### Computed density, lattice parameter a and formation energy for crystals of space group P6_422

Below are density, lattice parameter a and formation energy of 9 crystals of space group P6_422, calculated with PBE using GPAW.

| crystal | density (g/cm³) | a (Å) | formation energy (eV/atom) |
|---|---|---|---|
| VSn2 | 8.008 | 5.2920 | 0.1435 |
| NbSi2 | 5.601 | 4.8124 | -0.5626 |
| TaSi2 | 8.925 | 4.8111 | -0.4746 |
| CrSi2 | 5.014 | 4.4132 | -0.3444 |
| WC2 | 12.883 | 4.1137 | 1.1968 |
| VGe2 | 7.317 | 4.8227 | -0.1802 |
| VSi2 | 4.611 | 4.5773 | -0.4751 |
| WSi2 | 9.731 | 4.6191 | -0.2643 |
| WSn2 | 11.761 | 5.2371 | 0.5117 |

At 1.1968 eV/atom, the formation energy of WC2 is the highest here. The formation energy of NbSi2, -0.5626 eV/atom, is the lowest. Crystals with a higher density mostly have a higher formation energy too. An exception: TaSi2 has a higher density than VGe2 (8.925 g/cm³, 7.317 g/cm³), and still its formation energy is lower (-0.4746 eV/atom, -0.1802 eV/atom). In the series VSi2 -0.4751 eV/atom, NbSi2 -0.5626 eV/atom, TaSi2 -0.4746 eV/atom, the formation energy neither rises nor falls all the way. Volumes calculated with PBE are usually a little above measured ones, so densities end up a little low.